Using SIESTA with PBE+D3, the ionisation energy, minimum direct gap, electron affinity and mean nearest-neighbour distance were calculated for 7 films with (010) faces. The table below shows what came out.

| crystal | crystal structure | film | ionisation energy (eV) | minimum direct gap (eV) | electron affinity (eV) | mean nearest-neighbour distance (Å) |
|---|---|---|---|---|---|---|
| BaSnS2(010) | P2_1/c | 18.0 Å | 3.59 | 1.798 | 1.8 | 2.749 |
| ZnHg2Te3(010) | Imm2 | 13.8 Å | 4.96 | 0.918 | 4.0 | 2.719 |
| LaSbO4(010) | Pbcn | 12.9 Å | 5.08 | 2.261 | 2.8 | 2.073 |
| Mg2Zn3Te5(010) | R3m | 4.4 Å | 5.65 | 2.833 | 2.8 | 2.673 |
| Cd4SeS3(010) | Cm | 6.4 Å | 5.88 | 2.111 | 3.8 | 2.527 |
| CaHgF4(010) | Cmmm | 11.1 Å | 7.10 | 2.242 | 4.9 | 2.249 |
| SnSiO4(010) | Cmmm | 12.9 Å | 7.29 | 1.140 | 6.2 | 1.871 |

The crystal with the largest mean nearest-neighbour distance is BaSnS2(010) (2.749 Å), and the one with the smallest mean nearest-neighbour distance is SnSiO4(010) (1.871 Å). As a rule, crystals with a higher ionisation energy have a smaller mean nearest-neighbour distance, though the rule does not hold in every case. Cd4SeS3(010) does not follow this pattern. Its ionisation energy of 5.88 eV is higher than the 5.08 eV of LaSbO4(010), yet its mean nearest-neighbour distance, 2.527 Å, is larger than that of LaSbO4(010) (2.073 Å).